The table lists the formation energy and density of 8 crystals of space group R-3m. All values were calculated with PET-OMat-S in UPET.

```
crystal   formation energy (eV/atom)  density (g/cm³)
Zr5Si2C3                     -0.8424            5.816
Zr2VZn3                      -0.1626            6.992
Cr6GaSi                      -0.0594            6.803
TiNiSi4                      -0.3428            4.082
CsKBr2                       -1.8842            3.140
HfFe3                        -0.0178           10.520
TiMo                          0.1751            7.329
CoRu3Si8                     -0.3218            5.543
```

The density and the formation energy tend to rise together. Where the density is higher, the formation energy is mostly higher too. Zr5Si2C3 and TiNiSi4 go against this tendency. The density of Zr5Si2C3 is higher, 5.816 g/cm³ against 4.082 g/cm³. Yet its formation energy is lower, -0.8424 eV/atom against -0.3428 eV/atom. The density ranges from 3.140 g/cm³ for CsKBr2 to 10.520 g/cm³ for HfFe3.